Crystals that contain zirconium: formation energy, mean nearest-neighbour distance and density

Below you will find 11 crystals that contain zirconium. Their formation energy, mean nearest-neighbour distance and density were computed with PBEsol in VASP 6.6.1.

```
crystal,structure,formation energy (eV/atom),mean nearest-neighbour distance (Å),density (g/cm³)
ZrNb3,P2/m,0.063,2.8271,8.32
Sr3Zr3In2C2,P-4m2,-0.068,2.5681,5.69
ZrVSi2,P2_1/m,-0.652,2.4963,5.42
ZrHf3C4,P4/mmm,-1.007,2.3004,11.35
ZrHf5AlGaN2,Cm,-1.110,2.3407,11.30
Zr2HfTi5N4,Amm2,-1.423,2.1070,6.81
ZrSiGe2O8,P3,-2.333,1.7070,2.80
Sr2ZrRuO6,C2/m,-2.672,2.0976,6.00
Sr2ZrSnO6,P4/mcc,-2.886,2.1712,5.91
BaSr3Zr2O8,Amm2,-3.210,2.1793,5.40
Zr2HfTaO8,P-4m2,-3.282,2.0658,8.57
```

On the whole, a larger mean nearest-neighbour distance goes with a higher formation energy in this table. Expect some exceptions. Not every pair follows this. For BaSr3Zr2O8 the mean nearest-neighbour distance is 2.1793 Å and the formation energy is -3.210 eV/atom. For ZrSiGe2O8 they are 1.7070 Å and -2.333 eV/atom. So the larger mean nearest-neighbour distance here comes with the lower formation energy. The mean nearest-neighbour distance of Zr2HfTi5N4 (2.1070 Å) is very close to that of Zr2HfTaO8 (2.0658 Å). Their formation energy, -1.423 eV/atom and -3.282 eV/atom, is clearly different. Among these crystals, ZrNb3 has the largest mean nearest-neighbour distance (2.8271 Å) and ZrSiGe2O8 the smallest (1.7070 Å).